**Calculated lattice parameter c and mean nearest-neighbour distance for crystals of space group P1 that contain carbon**

This table covers 6 crystals of space group P1 that contain carbon. Their lattice parameter c and mean nearest-neighbour distance come from PET-MAD-S 1.6 calculations run in UPET.

```
crystal      c (Å)  mean nearest-neighbour distance (Å)
Si5C7       5.1217                               1.7197
Si8GeSnC10  7.0342                               1.8992
Ta2NbW3C5   5.3509                               2.1698
ZrHf3SiCN2  7.2881                               2.1965
Si6Ge3Sn2C  6.7436                               2.2266
Si10Ge5C    7.6094                               2.2311
```

Of all entries, Si10Ge5C reaches the largest lattice parameter c (7.6094 Å) and Si5C7 the smallest (5.1217 Å). The mean nearest-neighbour distance and the lattice parameter c mostly rise together across the table. Ta2NbW3C5 and Si8GeSnC10 run against this tendency: Ta2NbW3C5 has the larger mean nearest-neighbour distance (2.1698 Å against 1.8992 Å), yet its lattice parameter c is smaller, 5.3509 Å against 7.0342 Å. The 3 crystals that contain germanium have a mean lattice parameter c of 7.1291 Å, the others one of 5.9202 Å.